**Computed longitudinal speed of sound, bulk modulus, lattice parameter b and lattice parameter c for crystals of space group I2_12_12_1 that contain arsenic**

The table below lists the longitudinal speed of sound, bulk modulus, lattice parameter b and lattice parameter c of 11 crystals of space group I2_12_12_1 that contain arsenic, all calculated with PET-OMAD-S in UPET.

| crystal | longitudinal speed of sound (km/s) | bulk modulus (GPa) | b (Å) | c (Å) |
|---|---|---|---|---|
| AlGaAsP | 5.69 | 73.5 | 5.565 | 11.116 |
| MgSiAsP | 5.80 | 66.0 | 5.872 | 10.368 |
| MgGeSbAs | 4.04 | 46.4 | 6.253 | 11.624 |
| AlGaSbAs | 4.60 | 56.4 | 5.911 | 11.755 |
| MgGeAsP | 5.13 | 59.7 | 5.908 | 10.841 |
| ZnSiSbAs | 4.65 | 61.5 | 5.824 | 11.455 |
| ZnSiAsP | 5.86 | 79.3 | 5.491 | 10.694 |
| MgSiSbAs | 4.49 | 50.9 | 6.233 | 11.147 |
| CdSiAsP | 5.05 | 72.4 | 5.809 | 10.730 |
| AlGaBiAs | 3.85 | 51.1 | 6.020 | 11.891 |
| ZnPbAsP | 3.68 | 56.8 | 5.820 | 11.836 |

In most cases, the crystals with a larger lattice parameter b show a lower bulk modulus. Exceptions exist. For MgSiAsP, the lattice parameter b is 5.872 Å and the bulk modulus 66.0 GPa, for ZnPbAsP they are 5.820 Å and 56.8 GPa, so the lattice parameter b of MgSiAsP is larger while its bulk modulus is higher. The 6 crystals that contain phosphorus have a mean bulk modulus of 68.0 GPa. The rest average 53.3 GPa. Despite nearly matching lattice parameter b (5.809 Å for CdSiAsP, 5.820 Å for ZnPbAsP), the two differ clearly in bulk modulus, with 72.4 GPa and 56.8 GPa. At the top end of the bulk modulus range sits ZnSiAsP with 79.3 GPa, and at the bottom end sits MgGeSbAs with 46.4 GPa.